## Point defects in crystals that contain sulfur: change in volume per atom and distance to the site's neighbours

Here are 9 point defects in crystals that contain sulfur, each with its change in volume per atom and distance to the site's neighbours as calculated with PBEsol in GPAW.

| crystal | crystal structure | defect | change in volume (%) | mean distance to neighbours (Å) |
|---|---|---|---|---|
| GaIn3S6 | R3 | Ge-doped, cell of 30 atoms | -0.7 | 2.55 |
| Pb5SeS4 | Immm | 12.5% P | -1.3 | 2.88 |
| TaCu3S4 | P-43m | Br-doped, cell of 32 atoms | 0.7 | 2.70 |
| TiSn3Se2S6 | Cm | As-doped, cell of 24 atoms | -0.1 | 2.73 |
| MnS | R-3m | Cu-doped, cell of 28 atoms | -1.4 | 2.47 |
| Sn2SeS3 | Imm2 | Sb-doped, cell of 24 atoms | 0.0 | 2.67 |
| HfSnS4 | Imma | Sb-doped, cell of 24 atoms | 0.5 | 2.59 |
| CoAsS | P2_13 | 25% P | 0.3 | 2.26 |
| Al2CS | R3m | 14.3% P | 0.2 | 1.80 |

Of all entries, Br-doped TaCu3S4 has the largest change in volume per atom (0.7 %) and Cu-doped MnS the smallest change in volume per atom (-1.4 %). In this set, the change in volume per atom and the distance to the site's neighbours seem to vary independently of each other.